## A comparison of ionisation energy and surface energy in films with (010) faces

For this report, 17 films with (010) faces were studied. Their ionisation energy and surface energy, as calculated with PBE in the unnamed plane-wave code, are shown in the table.

| crystal | crystal structure | film | ionisation energy (eV) | surface energy (J/m²) |
|---|---|---|---|---|
| ZnCdHgTe3(010) | Imm2 | 4.6 Å | 5.2 | 0.134 |
| MgCd3O4(010) | Cm | 5.3 Å | 5.7 | 0.822 |
| Mg2ZnCdO4(010) | Cm | 5.1 Å | 5.6 | 1.002 |
| GeSnSb2Te5(010) | Cm | 6.2 Å | 4.5 | 0.076 |
| TaVO5(010) | P2_1/m | 9.3 Å | 6.4 | 0.628 |
| Al6As5P(010) | Cm | 12.1 Å | 5.4 | 0.716 |
| SiGeN2O(010) | Cm | 7.5 Å | 6.4 | 1.788 |
| YGaIn2N4(010) | Cm | 5.4 Å | 4.4 | 1.166 |
| ZrO2(010) | P2_1/c | 10.5 Å | 3.6 | 2.184 |
| Al2GaAsP2(010) | Imm2 | 5.9 Å | 5.3 | 0.952 |
| AlGaIn2Sb4(010) | Cm | 9.1 Å | 4.6 | 0.392 |
| Sc2InN3(010) | Immm | 9.2 Å | 4.1 | 0.945 |
| TiO2(010) | Pbca | 9.3 Å | 7.9 | 0.791 |
| Li2CrO3(010) | Cc | 4.2 Å | 3.2 | 0.897 |
| GaIn3N4(010) | Cm | 7.0 Å | 5.4 | 1.217 |
| Ca2PbO4(010) | Pbam | 19.8 Å | 5.1 | 0.974 |
| In3Sb2As(010) | Imm2 | 20.7 Å | 4.6 | 0.353 |

Among these crystals, the surface energy is highest for ZrO2(010) (2.184 J/m²) and lowest for GeSnSb2Te5(010) (0.076 J/m²). In this table, there is no clear relation between the surface energy and the ionisation energy. A mean surface energy of 0.274 J/m² is found for the 3 crystals that contain antimony, while the other crystals have a mean of 1.015 J/m².